### Calculated maximum atomic spin moments for crystals of three elements

Calculated with HSE06 in the unnamed code: maximum atomic spin moments of 9 crystals of three elements. These calculations used structures already relaxed with PBEsol. Mean atomic masses come from the formulas, not from the calculations.

| crystal | structure | mean atomic mass (u) | max. spin moment of an atom (μB) |
|---|---|---|---|
| Ti3NbO8 | Cmmm | 30.4 | 0.4 |
| Cd5CuO6 | P31m | 60.1 | 0.8 |
| CoIr2Ru | Cm | 136.1 | 2.4 |
| Cr3Pt2W3 | R32 | 137.2 | 2.5 |
| CrPt2W5 | P-4m2 | 170.2 | 2.7 |
| Nd2NiO4 | I4/mmm | 58.7 | 2.8 |
| Nd2CuO4 | I4/mmm | 59.4 | 2.8 |
| Nd2CoO4 | I4/mmm | 58.8 | 2.9 |
| Fe3Ni2Pt | Pmma | 80.0 | 3.4 |

The maximum atomic spin moment ranges from 0.4 μB for Ti3NbO8 to 3.4 μB for Fe3Ni2Pt. In this table, maximum atomic spin moment and mean atomic mass show no clear relation.